Ionisation energy, band gap and electron affinity of films with (010) faces that contain arsenic

The table below lists the ionisation energy, band gap and electron affinity of 15 films with (010) faces that contain arsenic, and every value in it was calculated with r2SCAN in VASP. It is important to know that the atomic positions and cell shapes came from an earlier relaxation with PBEsol.

| crystal | crystal structure | film | ionisation energy (eV) | band gap (eV) | electron affinity (eV) |
|---|---|---|---|---|---|
| Ga2In3AsP4(010) | Imm2 | 6.1 Å | 5.125 | 0.300 | 4.82 |
| B2AsN(010) | C2/m | 6.6 Å | 5.194 | 0.409 | 4.78 |
| Cd2BiAs(010) | – | 8 Å, Bi at the surface | 4.221 | 0.507 | 3.71 |
| Al6Sb3AsP2(010) | Cm | 18.6 Å | 4.950 | 0.637 | 4.31 |
| In2SbAs(010) | Cm | 20.1 Å | 4.875 | 0.652 | 4.22 |
| AlIn2Sb2As(010) | Imm2 | 19.9 Å | 4.805 | 0.765 | 4.04 |
| Ga3SbAs2(010) | Imm2 | 18.6 Å | 4.741 | 0.798 | 3.94 |
| CdAs(010) | – | 8 Å, As at the surface | 4.739 | 0.951 | 3.79 |
| AlGaInAs3(010) | Imm2 | 8.2 Å | 5.270 | 1.268 | 4.00 |
| Al2GaAsP2(010) | Imm2 | 11.7 Å | 5.556 | 1.315 | 4.24 |
| Al2GaIn3As3P3(010) | Cm | 18.4 Å | 5.441 | 1.367 | 4.08 |
| AlGa3As2P2(010) | Cm | 7.9 Å | 5.509 | 1.401 | 4.11 |
| AlGa2AsP2(010) | Cm | 7.8 Å | 5.614 | 1.446 | 4.17 |
| Ga2AsP(010) | Cm | 17.6 Å | 5.270 | 1.459 | 3.81 |
| Al2AsP(010) | Pmc2_1 | 13.6 Å | 5.610 | 1.650 | 3.96 |

If we sort the table by band gap, Al2AsP(010) comes out on top with 1.650 eV, and Ga2In3AsP4(010) sits at the bottom with 0.300 eV. As a rule of thumb for this table, a higher ionisation energy mostly comes with a larger band gap, even if not every pair of crystals follows it. Not every pair follows the trend, however. B2AsN(010) has a higher ionisation energy than CdAs(010), with 5.194 eV compared with 4.739 eV, but its band gap of 0.409 eV is smaller than the 0.951 eV of CdAs(010). Likewise, Ga2In3AsP4(010) and Ga3SbAs2(010) do not follow the pattern. With 5.125 eV, Ga2In3AsP4(010) has the higher ionisation energy, compared with 4.741 eV for Ga3SbAs2(010), and yet the band gap of Ga2In3AsP4(010), which is 0.300 eV, is smaller than that of Ga3SbAs2(010), which is 0.798 eV. Averaged over the 8 crystals that contain aluminium, the band gap is 1.231 eV. For all the other crystals, the average is 0.725 eV.